Calculated density and volume per atom, crystals with the cubic Laves structure

For 7 crystals with the cubic Laves structure I ran MACE-MPA-0 calculations in MACE 0.3.16. The table gives the resulting density and volume per atom. The mean atomic mass is not a calculated result. It follows from the formula.

```
crystal	mean atomic mass (u)	density (g/cm³)	volume per atom (Å³)
Au2Pb	200.38	14.798	22.5
Hf2Ta	179.31	14.554	20.5
ScIr2	143.13	14.181	16.8
LuNi2	97.45	10.930	14.8
HfZn2	103.08	10.419	16.4
NbCo2	70.26	9.142	12.8
AlCo2	48.28	6.671	12.0
```

The order by mean atomic mass and the order by volume per atom agree without exception. The volume per atom is largest for Au2Pb, with 22.5 Å³, and smallest for AlCo2, with 12.0 Å³.